Band gaps in crystals of space group P6_3/m

Using LDA as implemented in Quantum ESPRESSO 7.5, the band gaps were computed for 6 crystals of space group P6_3/m. The table summarizes these values. The atomic positions and cell shapes were optimized in advance with another method, PBEsol. The mean atomic mass is not a result of the calculations. It follows directly from the chemical formula.

```
crystal   band gap (eV)  mean atomic mass (u)
Si3N4               4.1                  20.0
SiP2O7              6.0                  20.2
Ge3N4               2.2                  39.1
LaCl3               4.0                  61.3
Ba3FeN3             0.0                  72.8
TlFe3Te3            0.0                 107.8
```

The mean atomic mass and the band gap tend to move in opposite directions: most crystals with a higher mean atomic mass have a smaller band gap. A case that does not fit is that of SiP2O7 and Si3N4. The mean atomic mass is 20.2 u for SiP2O7 and 20.0 u for Si3N4, and the band gap is 6.0 eV and 4.1 eV, so the crystal with the higher mean atomic mass here has the larger band gap.